Using GPAW with r2SCAN, we calculated the net spin moment per atom and density of states near the Fermi level of 6 crystals that contain arsenic. Here are the numbers. For the structures, we relied on a prior relaxation with PBE.

```
crystal	structure	net moment per atom (μB)	DOS within 0.2 eV of the Fermi level (states/eV per atom)
Fe2As	P4/nmm	1.722	0.663
AlFeAsN	P3m1	1.081	0.482
LiFeAs	P4/nmm	0.737	0.491
Ce2AlCo2As	P4mm	0.405	1.222
BaFe2As2	I4/mmm	0.000	0.484
BaCr2As2	I4/mmm	0.000	0.628
```

With densities of states near the Fermi level of 0.491 states/eV per atom and 0.484 states/eV per atom, LiFeAs and BaFe2As2 are almost level, but the net spin moment per atom separates them clearly: 0.737 μB against 0.000 μB. The density of states near the Fermi level and the net spin moment per atom appear unrelated in this table, at least in any clear way.